Computed formation energy, effective electron mass, mean nearest-neighbour distance and band gap across crystals of three elements

For this exercise we computed the formation energy, effective electron mass, mean nearest-neighbour distance and band gap of 10 crystals of three elements with r2SCAN+rVV10, using the unnamed code, and collected the results in the following table.

| crystal | formation energy (eV/atom) | electron mass (mₑ) | mean nearest-neighbour distance (Å) | band gap (eV) |
|---|---|---|---|---|
| ThPbBr6 (P-31c) | -1.82 | 1.25 | 2.8641 | 3.52 |
| Zn3Sn5O8 (P4mm) | -1.32 | 0.80 | 2.0603 | 1.29 |
| Mg3Sn5O8 (P4mm) | -1.80 | 0.58 | 2.0539 | 1.25 |
| ScGa3C3 (P6_3/mmc) | -0.07 | 0.48 | 2.0838 | 0.60 |
| ZrSi3S8 (P-3m1) | -0.89 | 0.36 | 2.3571 | 0.52 |
| InPO4 (I4_1/amd) | -2.28 | 0.36 | 1.6510 | 4.04 |
| ZnSn3O4 (Amm2) | -1.37 | 0.34 | 2.0885 | 0.91 |
| MgSn3O4 (Amm2) | -1.69 | 0.31 | 2.0894 | 1.10 |
| ScIn3C3 (P6_3/mmc) | 0.38 | 0.11 | 2.2716 | 0.63 |
| ZnCd2O3 (Cmc2_1) | -1.35 | 0.07 | 2.0311 | 0.30 |

There is a general tendency in the table for the band gap to decrease as the formation energy increases. You can see an exception in ScIn3C3 and ZnCd2O3: ScIn3C3 has the higher formation energy of the two, 0.38 eV/atom compared with -1.35 eV/atom, and still its band gap (0.63 eV) is larger than that of ZnCd2O3 (0.30 eV). Another counterexample is found in Zn3Sn5O8 and ZnSn3O4, since Zn3Sn5O8 has the higher formation energy of the two (-1.32 eV/atom, compared with -1.37 eV/atom for ZnSn3O4) and yet its band gap, 1.29 eV, is larger than the 0.91 eV of ZnSn3O4. As for the band gap, the two ends of the range are marked by InPO4 with 4.04 eV and by ZnCd2O3 with 0.30 eV.